The following table holds volume per atom and band gap of 10 crystals of space group Cc, as computed with LDA in CP2K. The mean atomic mass follows from the formula of each crystal and is no output of the calculations.

| crystal | mean atomic mass (u) | volume per atom (Å³) | band gap (eV) |
|---|---|---|---|
| TiGeN2O | 32.9 | 14.9 | 2.56 |
| Al3GaP4 | 34.3 | 19.9 | 1.46 |
| SiC | 20.0 | 10.5 | 0.00 |
| Al3BP4 | 27.0 | 17.6 | 0.98 |
| BiSbS3 | 85.4 | 23.5 | 0.29 |
| Si3Ge3N8 | 29.6 | 11.1 | 3.86 |
| Al4As3P | 45.5 | 21.7 | 1.43 |
| GeSeS | 61.2 | 23.6 | 1.61 |
| SiGe | 50.4 | 20.6 | 0.23 |
| ScAlInN3 | 38.1 | 12.8 | 2.53 |

In this table the volume per atom and the band gap show no clear relation. Averaged over the 3 crystals that contain nitrogen, the band gap is 2.98 eV, against 0.86 eV for the rest.